**Mean nearest-neighbour distance, maximum zone-centre phonon frequency without LO shift and elastic constant C13 computed for crystals of space group P-6m2 that contain germanium**

The table lists the mean nearest-neighbour distance, maximum zone-centre phonon frequency without LO shift and elastic constant C13 of 9 crystals of space group P-6m2 that contain germanium. All values were calculated with MACE-MPA-0 in MACE 0.3.16.

\begin{tabular}{lrrr}
\hline
crystal & mean nearest-neighbour distance (Å) & max. phonon at Γ, no LO shift (cm⁻¹) & C13 (GPa) \\
\hline
Ba6GeTeN2 & 2.911 & 346 & -0.28 \\
Ru4SiGe & 2.499 & 309 & 194.39 \\
Pt8SiGe3 & 2.544 & 289 & 153.43 \\
LuGaGe & 2.639 & 268 & 50.28 \\
Mn2CoCuGe2 & 2.470 & 248 & 55.33 \\
LaGaGe & 2.764 & 242 & 42.25 \\
Pd4GeSn & 2.659 & 210 & 87.56 \\
GaPd4Ge & 2.603 & 210 & 101.17 \\
BaLaZn2Ge2 & 2.822 & 184 & 28.29 \\
\hline
\end{tabular}

Of the crystals listed, Ru4SiGe has the highest elastic constant C13, at 194.39 GPa. The lowest elastic constant C13 belongs to Ba6GeTeN2, at -0.28 GPa. In most cases, a larger mean nearest-neighbour distance goes with a lower elastic constant C13. Pt8SiGe3 runs against this tendency when compared with Mn2CoCuGe2. Its mean nearest-neighbour distance is larger, with 2.544 Å as opposed to 2.470 Å. Its elastic constant C13, however, is higher, with 153.43 GPa as opposed to 55.33 GPa.